This covers 8 films with (111) faces. For each one the table gives surface energy, mean nearest-neighbour distance and work function, calculated with LDA in GPAW 26.7.0.

| crystal | crystal structure | film | surface energy (J/m²) | mean nearest-neighbour distance (Å) | work function (eV) |
|---|---|---|---|---|---|
| CoSi2(111) | fluorite | 6.1 Å | 1.735 | 2.264 | 5.28 |
| Al3Co(111) | Cu3Au type | 8.6 Å | 1.012 | 2.530 | 4.45 |
| Al2Au(111) | antifluorite | 13.9 Å | 1.263 | 2.559 | 4.45 |
| MnPt3(111) | Cu3Au type | 8.9 Å | 2.179 | 2.669 | 5.62 |
| LiCd(111) | Fd-3m | 11.2 Å | 0.744 | 2.737 | 3.22 |
| Al(111) | fcc | 9.3 Å | 1.005 | 2.813 | 4.19 |
| Li3Sb(111) | Cu3Au type | 11.8 Å | 0.494 | 2.847 | 4.10 |
| Te(111) | Pm-3m | 7.3 Å | 0.730 | 2.981 | 4.87 |

There is a rough trend. A higher surface energy mostly comes with a larger work function. Compare Al(111) with Te(111). Al(111) has a higher surface energy (1.005 J/m² against 0.730 J/m²). Its work function, though, is smaller: 4.19 eV against 4.87 eV.

For Te(111) the surface energy is 0.730 J/m², for LiCd(111) it is 0.744 J/m², so nearly the same. The work function is 4.87 eV for Te(111) but 3.22 eV for LiCd(111). LiCd(111) has the smallest work function here, 3.22 eV. At the other end is MnPt3(111), with 5.62 eV.